The following table gives the maximum gap near the Fermi level, defect formation energy and maximum atomic spin moment of 7 point defects in crystals that contain nitrogen. The values are results of r2SCAN calculations carried out in VASP 6.6.1.

| crystal | crystal structure | defect | max. gap near the Fermi level (eV) | defect formation energy (eV) | max. spin moment of an atom (μB) |
|---|---|---|---|---|---|
| AlN | zinc blende | N vacancy, cell of 31 atoms | 3.0 | 3.41 | 0.027 |
| Al5InN6 | R3 | N vacancy (site 4 of 4), cell of 23 atoms | 2.4 | 6.63 | 0.056 |
| LiH2N | I-4 | N vacancy, cell of 31 atoms | 2.9 | 3.37 | 0.073 |
| Si3Ge3N8 | Cc | N vacancy (site 6 of 8), cell of 27 atoms | 1.7 | 4.86 | 0.177 |
| GaAlN2 | R3m | N vacancy (next to 3 Al and 1 Ga), cell of 27 atoms | 2.5 | 5.94 | 0.194 |
| ScInN2 | Amm2 | Sc vacancy (site 2 of 3), cell of 23 atoms | 1.1 | 9.67 | 0.337 |
| MgSiN2 | I-42d | Si vacancy, cell of 31 atoms | 1.9 | 11.18 | 0.576 |

- The Si vacancy in MgSiN2 shows the largest maximum atomic spin moment in the table (0.576 μB), the N vacancy in AlN the smallest (0.027 μB).
- On the whole, the maximum atomic spin moment is larger where the defect formation energy is higher.
- An exception is the N vacancy in Al5InN6: its defect formation energy is higher than that of the N vacancy in Si3Ge3N8 (6.63 eV against 4.86 eV), yet its maximum atomic spin moment is smaller (0.056 μB against 0.177 μB).

Each defect is neutral, and its energy is referred to the pure elements as the source or sink of atoms.